This table covers 7 point defects in crystals that contain boron. For each it gives change in volume per atom and distance to the site's neighbours, as calculated with PET-OMAD-S using UPET 0.3.1.

```json
[
  {"crystal": "Al2B3N5", "crystal structure": "Cm", "defect": "6.67% C", "change in volume (%)": 0.976, "mean distance to neighbours (Å)": 1.53},
  {"crystal": "BC2N", "crystal structure": "P222_1", "defect": "12.5% S", "change in volume (%)": 4.476, "mean distance to neighbours (Å)": 1.78},
  {"crystal": "V5SiB2", "crystal structure": "I4/mcm", "defect": "12.5% C", "change in volume (%)": -0.709, "mean distance to neighbours (Å)": 1.89},
  {"crystal": "ScRh3B", "crystal structure": "Pm-3m", "defect": "25% C", "change in volume (%)": -0.459, "mean distance to neighbours (Å)": 2.01},
  {"crystal": "AlBAs2", "crystal structure": "P3m1", "defect": "Si-doped, cell of 36 atoms", "change in volume (%)": -0.521, "mean distance to neighbours (Å)": 2.34},
  {"crystal": "Nb3B2", "crystal structure": "P4/mbm", "defect": "W-doped, cell of 30 atoms", "change in volume (%)": -0.576, "mean distance to neighbours (Å)": 2.43},
  {"crystal": "YB4", "crystal structure": "P4/mbm", "defect": "La-doped, cell of 40 atoms", "change in volume (%)": 1.238, "mean distance to neighbours (Å)": 2.84}
]
```

In this table, the distance to the site's neighbours does not clearly track the change in volume per atom. Of these crystals, La-doped YB4 has the largest distance to the site's neighbours, at 2.84 Å. Al2B3N5 with 6.67% C has the smallest distance to the site's neighbours, at 1.53 Å.